I calculated the band gaps of 11 crystals of space group Cmm2 with PBEsol, using FLEUR MaX-R8.1, and the values are collected in the table below. I added the mean atomic mass for comparison, but it comes straight from the formula rather than from the calculations. Calculations of this kind do not tell us whether all of these crystals can actually be made, and some of them exist only on paper.

```
crystal      mean atomic mass (u)  band gap (eV)
FeCo                        57.39           0.00
Ta2ReW3                    183.27           0.00
Ta2NbW3                    167.72           0.00
Fe4Ni7Pt5                  100.60           0.00
Ta2W3Mo                    168.23           0.00
Al3GaSb2As2                 68.00           0.40
TaAu3Te2Se2                148.13           0.65
ZnIn2Se2S2                  73.87           0.97
TaCu3Te2Se2                 98.09           1.11
HfSiSn2O8                   47.67           1.99
Mg3CdSe2S2                  50.92           2.10
```

- For the 3 crystals that contain tungsten I get a mean band gap of 0.00 eV, against 0.90 eV for all the others.
- There is a loose tendency for crystals with a higher mean atomic mass to have a smaller band gap.
- I'd point out TaAu3Te2Se2 and FeCo as a counterexample. TaAu3Te2Se2 has a mean atomic mass of 148.13 u and FeCo one of 57.39 u, while their band gaps are 0.65 eV and 0.00 eV, so the band gap of TaAu3Te2Se2 is larger.